Listed below are the elastic constant C12 and density of 7 crystals that contain magnesium. All values were calculated at the PET-OMAD-S+D3(BJ) level, with UPET used throughout.

\begin{tabular}{lrrr}
\hline
crystal & structure & C12 (GPa) & density (g/cm³) \\
\hline
Mg4AsCl5 & P-62m & 43.4 & 2.43 \\
MgCl2 & R-3m & 20.7 & 2.51 \\
RbMg2AsSe & I-4m2 & 45.3 & 3.12 \\
Mg4AsBr3Cl2 & P-62m & 43.1 & 3.18 \\
Mg4AsBr5 & P-62m & 38.4 & 3.46 \\
Mg5Te3Se2 & I-4m2 & 29.1 & 3.77 \\
MgZn5Te3Se3 & P3m1 & 48.5 & 5.38 \\
\hline
\end{tabular}

The elastic constant C12 and the density appear to be unrelated within this set.